# Lattice parameter c and phonon-limited resistivity at 300 K across a set of crystals of space group P4/mbm

The table below lists the lattice parameter c and phonon-limited resistivity at 300 K of 9 crystals of space group P4/mbm, all calculated with PBEsol in the unnamed plane-wave code.

\begin{tabular}{lrr}
\hline
crystal & c (Å) & resistivity from phonons at 300 K (μΩ cm) \\
\hline
V3B2 & 2.98 & 9.12 \\
Mo3B2 & 3.12 & 20.35 \\
Nb3B2 & 3.27 & 8.57 \\
Ta3B2 & 3.27 & 8.61 \\
Ti2TaSi2 & 3.36 & 15.74 \\
Ti2WSi2 & 3.42 & 31.16 \\
Ti2VSi2 & 3.43 & 23.63 \\
TiNb2Si2 & 3.47 & 27.36 \\
TiTa2Si2 & 3.48 & 25.60 \\
\hline
\end{tabular}

Compare the phonon-limited resistivity at 300 K with the lattice parameter c: where one is higher, the other is usually larger too. V3B2 and Nb3B2 go against this. The phonon-limited resistivity at 300 K is higher for V3B2 (9.12 μΩ cm) than for Nb3B2 (8.57 μΩ cm), whereas the lattice parameter c of V3B2, 2.98 Å, is smaller than that of Nb3B2, 3.27 Å. If we take only the 4 crystals that contain boron, we find a mean phonon-limited resistivity at 300 K of 11.66 μΩ cm, compared with 24.70 μΩ cm for all others. Of the crystals in the table, Ti2WSi2 has the highest phonon-limited resistivity at 300 K, 31.16 μΩ cm, and Nb3B2 has the lowest, 8.57 μΩ cm.